The formation energy, phonon-limited resistivity at 300 K and basal-plane product of resistivity and mean free path of 13 crystals of three elements were calculated with the unnamed code at the r2SCAN level and are collected in the table.

```
crystal,structure,formation energy (eV/atom),resistivity from phonons at 300 K (μΩ cm),basal-plane product of resistivity and mean free path (×10⁻¹⁶ Ω m²)
Ti2AlN,R3m,-1.274,18.2,12.70
LaRh2Ge2,I4/mmm,-0.969,22.1,23.24
HfNbC2,P4/mmm,-0.920,23.1,10.86
TiTaN,P4/nmm,-0.898,33.0,14.07
VW2N3,R32,-0.645,17.9,7.08
Y3Zn2Pd,P4/mmm,-0.580,35.7,13.17
TaMoN,R3m,-0.558,49.8,10.60
Ta2Al3Ni,R-3m,-0.522,21.4,16.47
TaCuIr2,P4/mmm,-0.455,11.1,25.48
In3NiPd,P3m1,-0.373,8.1,13.35
TiAlC2,R-3m,-0.237,14.4,7.46
Ti2InW,P4/mmm,-0.226,33.3,15.16
AlCu2Ag,P4mm,-0.058,5.4,8.32
```

TaCuIr2 has the largest basal-plane product of resistivity and mean free path in the table (25.48 ×10⁻¹⁶ Ω m²), and VW2N3 the smallest basal-plane product of resistivity and mean free path (7.08 ×10⁻¹⁶ Ω m²). In this table there is no clear relation between phonon-limited resistivity at 300 K and basal-plane product of resistivity and mean free path.